# Table of transverse speed of sound and elastic constant C44 for a set of crystals of three elements

The following table gives calculated values for 13 crystals of three elements. The transverse speed of sound and elastic constant C44 were computed with MACE-MPA-0, and all runs were performed with MACE.

| crystal | transverse speed of sound (km/s) | C44 (GPa) |
|---|---|---|
| ZnSn4Te5 (I4/mmm) | 1.73 | 11.24 |
| CdPbO3 (cubic perovskite) | 1.93 | 13.66 |
| Mg3Cu4O7 (R3m) | 2.35 | 16.11 |
| YAlAu (half-Heusler) | 1.72 | 18.71 |
| ZrWN (P3m1) | 1.93 | 21.72 |
| YPdBi (half-Heusler) | 1.87 | 27.82 |
| BaBe2As2 (I4/mmm) | 2.56 | 33.69 |
| La2Ga8Co (P4/mmm) | 2.60 | 44.76 |
| NbCrN2 (P3m1) | 3.03 | 55.35 |
| Zr2CuOs (P4/mmm) | 2.26 | 57.17 |
| Hf2Ti2N3 (R3m) | 3.28 | 67.72 |
| PtRh5B6 (R32) | 3.04 | 139.00 |
| HfTi2N3 (P-3m1) | 4.21 | 165.83 |

The table shows a tendency for transverse speed of sound and elastic constant C44 to increase together, though not without exceptions. Mg3Cu4O7 and YPdBi form an exception: the higher transverse speed of sound belongs to Mg3Cu4O7 (2.35 km/s, compared with 1.87 km/s), whereas its elastic constant C44 (16.11 GPa) is lower than that of YPdBi (27.82 GPa). A similar departure is observed when CdPbO3 is compared with YAlAu. The transverse speed of sound is higher for CdPbO3 (1.93 km/s) than for YAlAu (1.72 km/s), whereas the elastic constant C44 of CdPbO3 (13.66 GPa) is lower than that of YAlAu (18.71 GPa). Among all entries, the elastic constant C44 is highest for HfTi2N3, with 165.83 GPa, and lowest for ZnSn4Te5, with 11.24 GPa. An almost identical transverse speed of sound, 3.03 km/s for NbCrN2 and 3.04 km/s for PtRh5B6, does not lead to a similar elastic constant C44. The values are 55.35 GPa and 139.00 GPa.